Calculations with SevenNet-l3i5 in SevenNet gave the lattice parameter a and density for 7 crystals of the NiAs type that contain nitrogen, which are tabulated below. Values of the mean atomic mass were taken from the formula of each crystal rather than from the calculations.

| crystal | mean atomic mass (u) | a (Å) | density (g/cm³) |
|---|---|---|---|
| ScN | 29 | 3.1369 | 4.2 |
| CrN | 33 | 2.6729 | 6.9 |
| InN | 64 | 3.3019 | 7.9 |
| NbN | 53 | 2.9444 | 8.0 |
| HfN | 96 | 3.1511 | 13.7 |
| TaN | 97 | 2.9223 | 14.8 |
| WN | 99 | 2.8132 | 16.2 |

Among these crystals, the lattice parameter a was largest for InN, with 3.3019 Å, and smallest for CrN, with 2.6729 Å. The density and the lattice parameter a did not follow each other in any evident way.